The table lists the density of states near the Fermi level and surface energy of 9 films with (100) faces that contain nitrogen. We calculate all values with PBEsol in Quantum ESPRESSO.

| crystal | crystal structure | film | DOS within 0.2 eV of the Fermi level (states/eV per atom) | surface energy (J/m²) |
|---|---|---|---|---|
| AlIn2Sb2N(100) | I-4m2 | 8.2 Å | 0.2 | 0.39 |
| CaGaN(100) | P4/nmm | 7.1 Å | 0.3 | 1.20 |
| AlB2PN2(100) | Imm2 | 4.0 Å | 0.2 | 1.31 |
| ZrHfTi2N4(100) | I4/mmm | 4.4 Å | 0.5 | 1.57 |
| La3Ni2B2N3(100) | I4/mmm | 7.4 Å | 0.5 | 1.60 |
| ZrTi5N6(100) | C2/m | 6.4 Å | 0.4 | 1.70 |
| Nb2RuWN3(100) | Imm2 | 6.3 Å | 0.7 | 1.82 |
| Zr2N(100) | rutile | 13.4 Å | 0.8 | 2.64 |
| TaVN2(100) | Imm2 | 8.5 Å | 0.7 | 3.46 |

The surface energy and the density of states near the Fermi level mostly rise together: a higher surface energy usually comes with a higher density of states near the Fermi level. Compared with ZrHfTi2N4(100), ZrTi5N6(100) goes against the trend. It has a higher surface energy, 1.70 J/m² instead of 1.57 J/m², and still its density of states near the Fermi level of 0.4 states/eV per atom is lower than the 0.5 states/eV per atom of ZrHfTi2N4(100).